**Comparing crystals of space group F-43m that contain lead by density and band gap**

Here we collect 11 crystals of space group F-43m that contain lead and their density and band gap. Every value was calculated with PBEsol, using VASP.

```
crystal     density (g/cm³)  band gap (eV)
CaZrHfPbO6              7.4           3.04
BaSrSnPbO6              7.3           0.00
SrZrHfPbO6              7.8           3.01
CaZrTiPbO6              6.3           2.50
CaTiSnPbO6              6.8           3.00
SrNiWPbO6               8.6           0.92
Li2AgPb                 7.5           0.00
MgFePbH6                5.9           0.57
Au4PbBi                15.9           0.00
BaLaPbPO6               7.5           2.79
CaLiPb2                 6.9           0.00
```

The band gap and the density show no obvious trend against each other in this set. Au4PbBi comes out with the highest density, at 15.9 g/cm³, while MgFePbH6 has the lowest density, at 5.9 g/cm³.

Keep in mind that these calculations say nothing about whether every crystal here can be made. Some are known only on paper.